For this exercise we took 13 crystals of space group I4/mcm and calculated their formation energy and volume per atom with PBE, using VASP. The results are in the table. Note for beginners: the mean atomic mass was obtained from the chemical formula alone, not from the calculations.

| crystal | formation energy (eV/atom) | volume per atom (Å³) | mean atomic mass (u) |
|---|---|---|---|
| Ca5Si3 | -0.486 | 27.0 | 35.58 |
| Ni3SiB | -0.201 | 10.7 | 42.99 |
| Ba5Si3 | -0.327 | 37.8 | 96.36 |
| MnMo4Si3 | -0.409 | 13.9 | 65.37 |
| Cr4PdPC2 | 0.158 | 10.3 | 46.18 |
| Zr5Si3 | -0.808 | 19.2 | 67.55 |
| RbO3 | -0.599 | 20.0 | 33.37 |
| Ca5Ni2Ag | -0.193 | 26.5 | 53.21 |
| MgHfO3 | -2.887 | 12.4 | 50.16 |
| SrNi4Sn2 | -0.310 | 17.3 | 79.97 |
| CsAgF3 | -1.887 | 18.8 | 59.55 |
| TbNi9Ge4 | -0.390 | 13.1 | 69.83 |
| Sr5Si3 | -0.395 | 32.3 | 65.29 |

The largest volume per atom in the table belonged to Ba5Si3, with 37.8 Å³, and the smallest to Cr4PdPC2, with 10.3 Å³. Sorting the crystals by mean atomic mass did not put the volume per atom in any clear order. We compared MnMo4Si3 and Sr5Si3, which had nearly the same mean atomic mass: 65.37 u and 65.29 u. Their volume per atom came out clearly different, at 13.9 Å³ and 32.3 Å³.